## Minimum direct gap, mean nearest-neighbour distance and surface energy for a set of films that contain gallium

We calculate the minimum direct gap, mean nearest-neighbour distance and surface energy of 12 films that contain gallium. We use LDA and run the calculations in Quantum ESPRESSO 7.5. The table below shows the results.

| crystal | crystal structure | film | minimum direct gap (eV) | mean nearest-neighbour distance (Å) | surface energy (J/m²) |
|---|---|---|---|---|---|
| GaInSbAs(11-20) | P3m1 | 4.3 Å | 1.33 | 2.484 | 0.403 |
| GaIn2P3(100) | Imm2 | 8.0 Å | 1.27 | 2.384 | 0.815 |
| GaAl3As4(11-20) | R3m | 4.0 Å | 1.92 | 2.377 | 0.727 |
| GaAlP2(100) | P-4m2 | 9.6 Å | 1.24 | 2.323 | 1.051 |
| Al2Ga3P5(010) | Cm | 5.7 Å | 0.63 | 2.319 | 1.096 |
| GaInAsN(11-20) | P3m1 | 3.5 Å | 1.22 | 2.052 | 0.098 |
| ScGaN2(11-20) | R-3m | 9.3 Å | 1.21 | 2.019 | 2.475 |
| MgGaInO4(11-20) | R3m | 8.3 Å | 1.92 | 1.937 | 1.417 |
| GaInN2(11-20) | P3m1 | 5.0 Å | 0.60 | 1.919 | 1.706 |
| GaAgO2(11-20) | P3m1 | 6.2 Å | 0.92 | 1.915 | 0.350 |
| Ga2O3(100) | C2/m | 17.7 Å | 2.40 | 1.851 | 0.748 |
| Ga3AlN4(010) | Cm | 4.7 Å | 1.51 | 1.835 | 2.317 |

At the top of the minimum direct gap scale stands Ga2O3(100), with 2.40 eV. At the bottom stands GaInN2(11-20), with 0.60 eV. The surface energy neither rises nor falls in any clear way with the minimum direct gap here. The 3 crystals that contain oxygen have a mean minimum direct gap of 1.75 eV. The others have a mean of 1.21 eV.